# Volume per atom and density across crystals of space group Imma that contain oxygen

Calculations with SevenNet-l3i5 in SevenNet supplied the volume per atom and density for the 16 crystals of space group Imma that contain oxygen listed here. No calculation was needed for the mean atomic mass, which is fixed by the composition of each crystal.

| crystal | mean atomic mass (u) | volume per atom (Å³) | density (g/cm³) |
|---|---|---|---|
| CaZrO3 | 36 | 13.5 | 4.4 |
| Y2ZrHfO7 | 51 | 13.4 | 6.3 |
| Cd2SnO4 | 58 | 14.7 | 6.6 |
| ScZnAlO4 | 29 | 11.0 | 4.3 |
| RbTeSeO6 | 43 | 14.6 | 4.9 |
| AlInO3 | 38 | 10.3 | 6.1 |
| SrHfO3 | 63 | 13.9 | 7.5 |
| ZnAlGaO4 | 32 | 10.3 | 5.2 |
| ScAlMgO4 | 23 | 11.0 | 3.5 |
| MgV2O4 | 27 | 11.2 | 4.0 |
| MgAlGaO4 | 26 | 10.3 | 4.3 |
| MgGa2O4 | 33 | 10.5 | 5.1 |
| SrTiO3 | 37 | 12.2 | 5.0 |
| Mg3ZnO4 | 25 | 9.8 | 4.3 |
| SrSnO3 | 51 | 13.8 | 6.1 |
| CdTiO3 | 42 | 11.4 | 6.1 |

A larger volume per atom usually goes along with a higher mean atomic mass, although the pattern is not strict. One departure from the rule concerns MgV2O4 and AlInO3. Although MgV2O4 has the larger volume per atom (11.2 Å³, compared with 10.3 Å³), its mean atomic mass of 27 u is lower than the 38 u of AlInO3. The largest volume per atom in the table belongs to Cd2SnO4 (14.7 Å³), the smallest to Mg3ZnO4 (9.8 Å³). Those 5 crystals that contain magnesium average 10.6 Å³ in volume per atom, while the remaining ones average 12.6 Å³.